## Crystals that contain cobalt: calculated density of states near the Fermi level, volume per atom and density

For 10 crystals that contain cobalt, the table reports density of states near the Fermi level, volume per atom and density as obtained from calculations with LDA. These calculations were carried out in SIESTA 5.4.2.

| crystal | DOS within 0.2 eV of the Fermi level (states/eV per atom) | volume per atom (Å³) | density (g/cm³) |
|---|---|---|---|
| CoNi2Sn6 (I4/mmm) | 0.40 | 19.2 | 8.53 |
| InCoAgPd3 (P3m1) | 1.23 | 14.8 | 11.27 |
| TiAl5CoW (P4/mmm) | 0.69 | 14.0 | 6.32 |
| Co3Pt2W5 (P4/mmm) | 0.62 | 13.4 | 18.41 |
| HfNbCo4Si4 (Cmmm) | 0.47 | 12.5 | 8.25 |
| Co2WMo (Cmmm) | 0.60 | 12.3 | 13.39 |
| Al2CoRh (P4/mmm) | 0.34 | 12.0 | 7.47 |
| Co3IrSi4 (Pm) | 0.51 | 11.8 | 8.50 |
| AlGaCo2 (Heusler) | 0.58 | 11.0 | 8.07 |
| CoNi2Cu (P2/m) | 1.31 | 10.2 | 9.76 |

At 19.2 Å³, the volume per atom of CoNi2Sn6 is the largest in the set. At 10.2 Å³, that of CoNi2Cu is the smallest. The table shows no clear relation between the volume per atom and the density. Two quantities fix the density: mean atomic mass and volume per atom. The density is the first divided by the second. For mass in u and volume in Å³, the factor 1.6605 gives g/cm³.